# Computed effective hole mass and volume per atom for crystals that contain phosphorus

This table covers 13 crystals that contain phosphorus. The effective hole mass and volume per atom shown for each were computed with PBE, and the runs were done in GPAW.

\begin{tabular}{lrrr}
\hline
crystal & structure & hole mass (mₑ) & volume per atom (Å³) \\
\hline
Ga2In2AsP3 & Amm2 & 0.1 & 24.4 \\
AlGa2As2P & I-4m2 & 0.2 & 22.9 \\
AlGa3SbP3 & R3m & 0.2 & 23.2 \\
GaP & wurtzite & 0.2 & 21.3 \\
Mg2Ge2AsP3 & C2 & 0.2 & 23.3 \\
ZnSiP2 & I-42d & 0.3 & 19.4 \\
Al2BAsP2 & Imm2 & 0.3 & 18.4 \\
Al3AsP2 & Cm & 0.3 & 21.8 \\
Al3AsP2 & Cc & 0.3 & 21.8 \\
B4Sb2AsP & P3m1 & 0.3 & 15.5 \\
AlBP2 & Pm & 0.4 & 16.2 \\
Y3ZnTlAsP3 & R3m & 0.8 & 30.8 \\
YAl3P4 & Cm & 1.1 & 23.3 \\
\hline
\end{tabular}

Knowing the effective hole mass of a crystal here tells you little about its volume per atom.